For 11 crystals of three elements, the effective electron mass and effective hole mass were calculated with PBE using SIESTA and are given below. Unlike the other columns, the mean atomic mass comes directly from the formula, not from the calculations.

```
crystal           electron mass (mₑ)  mean atomic mass (u)  hole mass (mₑ)
Tl3AsS3 (R3m)                  0.480                112.03           0.933
RuOsP4 (P2_1/c)                0.785                 69.20           0.410
KAuO2 (P2_1/c)                 0.957                 67.02           1.492
GaBiO3 (R-3c)                  0.444                 65.34           1.046
LiAg3O2 (Ibam)                 1.161                 60.42           0.576
Y4N3F3 (C2)                    0.576                 45.46           2.206
Mg4Bi2O9 (P-3c1)               0.242                 43.94           2.757
SiSn3O8 (P3m1)                 0.343                 42.68           2.654
Ga4N3F3 (C2)                   0.182                 37.79           1.229
Sc2GaN3 (Immm)                 0.387                 33.61           0.427
ScAlN2 (R-3m)                  0.360                 24.99           0.445
```

The largest effective electron mass belongs to LiAg3O2 (1.161 mₑ), the smallest to Ga4N3F3 (0.182 mₑ). Crystals with a larger effective electron mass tend to have a higher mean atomic mass as well. LiAg3O2 departs from this trend: its effective electron mass of 1.161 mₑ exceeds the 0.480 mₑ of Tl3AsS3, yet its mean atomic mass of 60.42 u is lower than the 112.03 u of Tl3AsS3. Crystals that contain gallium, 3 in number, average 0.338 mₑ in effective electron mass, while the rest average 0.613 mₑ.